## Calculated net spin moments per atom of crystals that contain vanadium

The table lists net spin moments per atom for 6 crystals that contain vanadium, calculated with GAM in VASP. The geometries come from an earlier relaxation with r2SCAN. Unlike the other columns, mean atomic mass is taken from the formula rather than calculated.

<table>
<tr><th>crystal</th><th>mean atomic mass (u)</th><th>net moment per atom (μB)</th></tr>
<tr><td>Ti3VO8 (Immm)</td><td>26.88</td><td>0.1</td></tr>
<tr><td>TiVO4 (I4_1md)</td><td>27.13</td><td>0.2</td></tr>
<tr><td>TiV3O8 (Immm)</td><td>27.39</td><td>0.2</td></tr>
<tr><td>VO2 (P4_2/mnm)</td><td>27.65</td><td>0.3</td></tr>
<tr><td>V3GaCo4 (I4/mmm)</td><td>57.29</td><td>0.7</td></tr>
<tr><td>V2MnGaCo4 (I4mm)</td><td>57.78</td><td>1.0</td></tr>
</table>

The net spin moment per atom is largest for V2MnGaCo4, at 1.0 μB, and smallest for Ti3VO8, at 0.1 μB. By and large, the crystals with the higher mean atomic mass are also those with the larger net spin moment per atom.